**Calculated density of states near the Fermi level, degree of spin polarisation near the Fermi level and net spin moment per atom for crystals that contain iron**

For 9 crystals that contain iron I calculated the density of states near the Fermi level, degree of spin polarisation near the Fermi level and net spin moment per atom with PW91, using FLEUR. The results are in the table below. I used structures that had already been relaxed with PBE. Mean atomic masses are not from the calculations but from the formulas.

```json
[
  {"crystal": "Fe6SiGe (P4/mmm)", "DOS within 0.2 eV of the Fermi level (states/eV per atom)": 0.7, "degree of spin polarisation (%)": 62.76, "net moment per atom (μB)": 1.571, "mean atomic mass (u)": 54.47},
  {"crystal": "FePd3 (Cu3Au type)", "DOS within 0.2 eV of the Fermi level (states/eV per atom)": 0.8, "degree of spin polarisation (%)": 48.79, "net moment per atom (μB)": 1.061, "mean atomic mass (u)": 93.78},
  {"crystal": "FeNi3 (Cu3Au type)", "DOS within 0.2 eV of the Fermi level (states/eV per atom)": 0.8, "degree of spin polarisation (%)": 58.95, "net moment per atom (μB)": 1.195, "mean atomic mass (u)": 57.98},
  {"crystal": "Fe3Co2Ni (P4/mmm)", "DOS within 0.2 eV of the Fermi level (states/eV per atom)": 1.1, "degree of spin polarisation (%)": 70.52, "net moment per atom (μB)": 2.084, "mean atomic mass (u)": 57.35},
  {"crystal": "FeCo3 (Cu3Au type)", "DOS within 0.2 eV of the Fermi level (states/eV per atom)": 1.0, "degree of spin polarisation (%)": 65.33, "net moment per atom (μB)": 1.845, "mean atomic mass (u)": 58.16},
  {"crystal": "FeSe (NiAs type)", "DOS within 0.2 eV of the Fermi level (states/eV per atom)": 1.1, "degree of spin polarisation (%)": 40.97, "net moment per atom (μB)": 1.168, "mean atomic mass (u)": 67.41},
  {"crystal": "Fe3Co2Ni (P-3m1)", "DOS within 0.2 eV of the Fermi level (states/eV per atom)": 1.2, "degree of spin polarisation (%)": 76.30, "net moment per atom (μB)": 2.068, "mean atomic mass (u)": 57.35},
  {"crystal": "FeCoNiPt (Pmmm)", "DOS within 0.2 eV of the Fermi level (states/eV per atom)": 0.7, "degree of spin polarisation (%)": 47.06, "net moment per atom (μB)": 1.397, "mean atomic mass (u)": 92.14},
  {"crystal": "InFePd6 (P4/mmm)", "DOS within 0.2 eV of the Fermi level (states/eV per atom)": 0.7, "degree of spin polarisation (%)": 15.21, "net moment per atom (μB)": 0.530, "mean atomic mass (u)": 101.15}
]
```

Of all entries, Fe3Co2Ni (P-3m1) has the highest degree of spin polarisation near the Fermi level, at 76.30 %, and InFePd6 has the lowest, at 15.21 %. I see a general tendency for a higher degree of spin polarisation near the Fermi level to go with a larger net spin moment per atom. One exception is FePd3: its degree of spin polarisation near the Fermi level is higher than that of FeSe (48.79 % against 40.97 %), yet its net spin moment per atom is smaller (1.061 μB against 1.168 μB). Of the entries, 4 contain cobalt. Their mean degree of spin polarisation near the Fermi level is 64.80 %, while the other crystals come to 45.34 %.